Crystals of space group P3m1 that contain nitrogen: density of states near the Fermi level and Fermi velocity

For 9 crystals of space group P3m1 that contain nitrogen, the density of states near the Fermi level and Fermi velocity were calculated with PBE in SIESTA 5.4.2, and the results are collected below. All structures had been relaxed with PBEsol before the properties were calculated with a different method. The column with the mean atomic mass comes from the formula of each crystal, not from the calculations.

| crystal | mean atomic mass (u) | DOS within 0.2 eV of the Fermi level (states/eV per atom) | mean Fermi velocity (×10⁵ m/s) |
|---|---|---|---|
| TiVCN | 31.21 | 0.8 | 2.2 |
| TiTaCN | 63.71 | 0.7 | 2.6 |
| TiNbCN | 41.70 | 0.7 | 2.5 |
| AlWN2 | 59.71 | 0.7 | 2.4 |
| TaMoN2 | 76.23 | 0.6 | 3.0 |
| NbVN2 | 42.97 | 0.5 | 2.7 |
| HfMoN | 96.15 | 0.3 | 5.7 |
| TiWN2 | 64.93 | 0.2 | 2.6 |
| ZrNbCN | 52.54 | 0.2 | 4.9 |

On the whole, the density of states near the Fermi level is lower where the Fermi velocity is higher, although the rule is not strict. TaMoN2 and TiWN2 provide a counterexample. The Fermi velocity of TaMoN2 is higher (3.0 ×10⁵ m/s against 2.6 ×10⁵ m/s), but the density of states near the Fermi level of TaMoN2 is higher (0.6 states/eV per atom against 0.2 states/eV per atom).